### Results for crystals with the antifluorite structure that contain phosphorus: lattice parameter a, Fermi velocity and density

For 6 crystals with the antifluorite structure that contain phosphorus, the table gives the lattice parameter a, Fermi velocity and density as we calculate them with PBE, using GPAW.

| crystal | a (Å) | mean Fermi velocity (×10⁵ m/s) | density (g/cm³) |
|---|---|---|---|
| Co2P | 5.17 | 4.7 | 7.154 |
| Ru2P | 5.55 | 4.8 | 9.060 |
| Ir2P | 5.59 | 9.7 | 15.816 |
| Fe2P | 5.24 | 3.1 | 6.593 |
| Ni2P | 5.26 | 4.4 | 6.775 |
| Rh2P | 5.57 | 8.2 | 9.116 |

We see density and lattice parameter a move together in most rows: a crystal with a higher density usually has a larger lattice parameter a. Co2P and Fe2P go against this tendency: Co2P has the higher density (7.154 g/cm³ against 6.593 g/cm³), yet its lattice parameter a is smaller, 5.17 Å against 5.24 Å. Of all entries, Ir2P shows the largest lattice parameter a (5.59 Å) and Co2P the smallest lattice parameter a (5.17 Å).